# Worked example: electron affinity and mean nearest-neighbour distance of films with (100) faces

The electron affinity and mean nearest-neighbour distance of 10 films with (100) faces appear in the table that follows. They come from calculations with PBE, carried out in GPAW 26.7.0.

| crystal | crystal structure | film | electron affinity (eV) | mean nearest-neighbour distance (Å) |
|---|---|---|---|---|
| SiO2(100) | P4_32_12 | 5.1 Å | 2.9 | 1.65 |
| ZnGeN2(100) | Pna2_1 | 8.3 Å | 4.4 | 1.86 |
| TiO2(100) | rutile | 13.9 Å | 5.4 | 1.88 |
| Si2C(100) | Imm2 | 8.1 Å | 5.0 | 1.95 |
| ZrO2(100) | P4_2/nmc | 7.2 Å | 2.4 | 2.02 |
| HfO2(100) | P4_2/nmc | 14.4 Å | 2.0 | 2.05 |
| Sr2TiSnO6(100) | I4/m | 11.3 Å | 3.5 | 2.06 |
| ZnAs(100) | Pbca | 8.6 Å | 4.2 | 2.46 |
| In5As2P3(100) | Imm2 | 4.3 Å | 3.6 | 2.54 |
| Pb3TeSe2(100) | Immm | 9.6 Å | 3.8 | 3.02 |

Of all the crystals listed, Pb3TeSe2(100) has the largest mean nearest-neighbour distance (3.02 Å) and SiO2(100) the smallest (1.65 Å). Knowing the mean nearest-neighbour distance of a crystal in this table tells us little about its electron affinity. A near match in mean nearest-neighbour distance between HfO2(100) and Sr2TiSnO6(100) (2.05 Å against 2.06 Å) does not carry over to the electron affinity, which is 2.0 eV for HfO2(100) and 3.5 eV for Sr2TiSnO6(100).